## A table of density of states near the Fermi level and maximum atomic spin moment for crystals that contain oxygen

The table below collects the density of states near the Fermi level and maximum atomic spin moment for 6 crystals that contain oxygen, computed with rev-vdW-DF2 in VASP. Before any of these calculations, the crystal structures had been relaxed with PBEsol, which is another method. The mean atomic mass column isn't a calculated result, since it simply follows from the formula.

| crystal | DOS within 0.2 eV of the Fermi level (states/eV per atom) | max. spin moment of an atom (μB) | mean atomic mass (u) |
|---|---|---|---|
| VMnO4 (Cmmm) | 0.50 | 2.57 | 28.31 |
| La2AlFeO6 (P4/mmm) | 0.26 | 2.00 | 45.66 |
| Sr2ZrRuO6 (I4/m) | 0.27 | 1.41 | 46.35 |
| La2AlRuO6 (P4/mmm) | 0.34 | 0.29 | 50.19 |
| BaVSO2 (Pmm2) | 0.41 | 0.73 | 50.47 |
| BaSrRu2O6 (Imm2) | 0.51 | 1.16 | 52.31 |

Nothing in the table has a maximum atomic spin moment above that of VMnO4, 2.57 μB, or below that of La2AlRuO6, 0.29 μB. There's a trend here: go to a higher mean atomic mass and the maximum atomic spin moment tends to be smaller.

One exception is BaSrRu2O6 against La2AlRuO6: BaSrRu2O6 has the higher mean atomic mass (52.31 u against 50.19 u), yet its maximum atomic spin moment is larger, 1.16 μB against 0.29 μB. If we take just the 3 crystals that contain ruthenium, their maximum atomic spin moment averages 0.95 μB, against 1.77 μB for the other crystals.